### Change in volume per atom and maximum gap near the Fermi level for a set of point defects in crystals that contain strontium

In this table, 6 point defects in crystals that contain strontium appear with their change in volume per atom and maximum gap near the Fermi level. None of the numbers were measured. All were calculated with PBEsol in SIESTA.

| crystal | crystal structure | defect | change in volume (%) | max. gap near the Fermi level (eV) |
|---|---|---|---|---|
| SrWO4 | I4_1/a | 6.25% N | 0.62 | 3.0 |
| SrLiIn3P4 | P-43m | 8.33% Cd | -0.14 | 0.5 |
| BaSrHf2O6 | Cmmm | 8.33% N | 1.10 | 2.5 |
| Ba2SrZr3O9 | P4/mmm | La-doped, cell of 30 atoms | -0.43 | 3.2 |
| SrCl2 | fluorite | Ca-doped, cell of 48 atoms | -0.74 | 5.5 |
| Sr3SiO | Pnma | 12.5% P | 4.40 | 0.4 |

As a tendency, maximum gap near the Fermi level drops as change in volume per atom grows. Entries with a larger change in volume per atom generally show a smaller maximum gap near the Fermi level. Against this tendency, SrWO4 with 6.25% N has a larger change in volume per atom than SrLiIn3P4 with 8.33% Cd (0.62 % against -0.14 %) but a larger maximum gap near the Fermi level (3.0 eV against 0.5 eV). At the top end of the maximum gap near the Fermi level range stands Ca-doped SrCl2 with 5.5 eV. The bottom end is Sr3SiO with 12.5% P with 0.4 eV.